For 11 crystals that contain boron, the Poisson's ratio and density given below were calculated with PET-OMAD-S using UPET 0.3.1.

| crystal | structure | Poisson's ratio | density (g/cm³) |
|---|---|---|---|
| Hf2TiB6 | R-3m | 0.14 | 9.3 |
| TiVB2 | C2/m | 0.17 | 5.2 |
| SrZrB4C4 | P4/m | 0.21 | 4.5 |
| TaB | rock salt | 0.21 | 13.4 |
| Al5BN6 | P31m | 0.24 | 3.3 |
| HfTiB2 | R-3m | 0.28 | 8.2 |
| InBAs2 | R3m | 0.30 | 5.6 |
| InBSbN | R3m | 0.30 | 6.4 |
| NiB | Pnma | 0.32 | 7.3 |
| TiB | rock salt | 0.33 | 4.3 |
| TaWBC | P-6m2 | 0.35 | 12.4 |

Knowing the density of a crystal in this table says little about its Poisson's ratio. The highest density belongs to TaB, at 13.4 g/cm³. The lowest belongs to Al5BN6, at 3.3 g/cm³.